Each row of the table is one of 7 crystals that contain gallium, and the columns give the formation energy, effective hole mass, minimum direct gap and effective electron mass. All values come from calculations with PBE, run in VASP.

<table>
<tr><th>crystal</th><th>structure</th><th>formation energy (eV/atom)</th><th>hole mass (mₑ)</th><th>minimum direct gap (eV)</th><th>electron mass (mₑ)</th></tr>
<tr><td>ScGa2In3N6</td><td>P3m1</td><td>-0.32</td><td>0.3</td><td>0.44</td><td>0.088</td></tr>
<tr><td>Al3GaSe6</td><td>R3</td><td>-0.68</td><td>0.5</td><td>0.55</td><td>0.059</td></tr>
<tr><td>Al2GaB3P3N3</td><td>P31m</td><td>-0.64</td><td>0.4</td><td>1.00</td><td>0.282</td></tr>
<tr><td>GaBiO3</td><td>P6_3/mmc</td><td>-1.43</td><td>1.3</td><td>1.78</td><td>0.312</td></tr>
<tr><td>LuAl2GaS6</td><td>R3</td><td>-1.10</td><td>0.9</td><td>1.84</td><td>0.275</td></tr>
<tr><td>AlGa2BN4</td><td>Cm</td><td>-0.64</td><td>0.6</td><td>2.66</td><td>0.297</td></tr>
<tr><td>Sc4AlGa3N8</td><td>P-4</td><td>-1.09</td><td>3.9</td><td>2.67</td><td>0.770</td></tr>
</table>

- Of all crystals in the table, ScGa2In3N6 has the highest formation energy (-0.32 eV/atom) and GaBiO3 the lowest (-1.43 eV/atom).
- Crystals with a larger effective hole mass mostly have a lower formation energy, though not in every case.
- Not every pair follows the trend. AlGa2BN4, whose effective hole mass is larger than that of Al3GaSe6 (0.6 mₑ versus 0.5 mₑ), has a formation energy of -0.64 eV/atom, which is higher than the -0.68 eV/atom found for Al3GaSe6.
- If the table is split into the 4 crystals that contain nitrogen and the rest, the mean formation energy is -0.67 eV/atom for the first group and -1.07 eV/atom for the second.